### Table of formation energy and mean nearest-neighbour distance for crystals of space group Cmcm that contain antimony

Below are 11 crystals of space group Cmcm that contain antimony. Their formation energy and mean nearest-neighbour distance were computed at the PBEsol level with VASP. Note on the mass column: it comes from the formula alone, not from the calculations.

\begin{tabular}{lrrr}
\hline
crystal & formation energy (eV/atom) & mean atomic mass (u) & mean nearest-neighbour distance (Å) \\
\hline
CaSb2 & -0.6567 & 94.5 & 3.1054 \\
InSb & -0.0205 & 118.3 & 2.9938 \\
LiSb2 & -0.2115 & 83.5 & 2.9730 \\
GaSb & -0.0010 & 95.7 & 2.8386 \\
GaIn2Sb3 & 0.1174 & 110.8 & 2.7888 \\
Al3Sb2As & -0.0712 & 66.6 & 2.6962 \\
Al3SbAs2 & -0.1576 & 58.8 & 2.6203 \\
Li9Sb2As & -0.6569 & 31.7 & 2.5943 \\
BaSbClO2 & -2.2052 & 65.3 & 2.4190 \\
PbSbClO2 & -1.3840 & 79.3 & 2.3866 \\
TaSbS5 & -0.0395 & 66.1 & 2.3541 \\
\hline
\end{tabular}

Of all the crystals, CaSb2 has the largest mean nearest-neighbour distance, with 3.1054 Å. At the other end stands TaSbS5, with 2.3541 Å. There is a general trend between the mean atomic mass and the mean nearest-neighbour distance. It is not strict, but a higher mean atomic mass mostly means a larger mean nearest-neighbour distance. An example against the trend is PbSbClO2 compared with Al3SbAs2. With 79.3 u against 58.8 u, PbSbClO2 has the higher mean atomic mass. Its mean nearest-neighbour distance, however, is smaller: 2.3866 Å against 2.6203 Å.